Density and mean nearest-neighbour distance of crystals that contain selenium

We take 13 crystals that contain selenium and compare their density and mean nearest-neighbour distance, calculated with MACE-MPA-0 using MACE. Mean atomic mass is read off the composition, so it is not a result of the runs.

| crystal | density (g/cm³) | mean atomic mass (u) | mean nearest-neighbour distance (Å) |
|---|---|---|---|
| Pb5Te3Se2 (C2/m) | 7.840 | 158 | 3.144 |
| Pb2SeS (P4/nmm) | 7.576 | 131 | 3.004 |
| InCuSe2 (R-3m) | 6.716 | 84 | 2.711 |
| HfSn3Se8 (P1) | 6.319 | 97 | 2.702 |
| ZrHfSe2O2 (Pmm2) | 6.249 | 77 | 2.252 |
| TeSe3 (Fmmm) | 5.900 | 91 | 2.899 |
| RbAuSe (Cmcm) | 5.737 | 120 | 2.803 |
| MgCdSe2 (R-3m) | 5.478 | 74 | 2.796 |
| GaInCu2Se4 (I-4) | 5.417 | 78 | 2.469 |
| Ga2Se3 (C2/m) | 5.248 | 75 | 2.472 |
| Ge2Sb2Se5 (Cm) | 5.225 | 87 | 2.653 |
| Rb4HfSe4 (P-43m) | 4.112 | 93 | 2.975 |
| Mg3HgSe2S2 (Amm2) | 3.922 | 62 | 2.532 |

Sort by mean atomic mass and the mean nearest-neighbour distance mostly climbs along, though a few crystals step out of line. The trend fails for ZrHfSe2O2 and Mg3HgSe2S2. ZrHfSe2O2 leads in mean atomic mass, 77 u to 62 u, and yet its mean nearest-neighbour distance of 2.252 Å is smaller than the 2.532 Å of Mg3HgSe2S2. Pb5Te3Se2 has the largest mean nearest-neighbour distance in the table, 3.144 Å, while ZrHfSe2O2 has the smallest, 2.252 Å.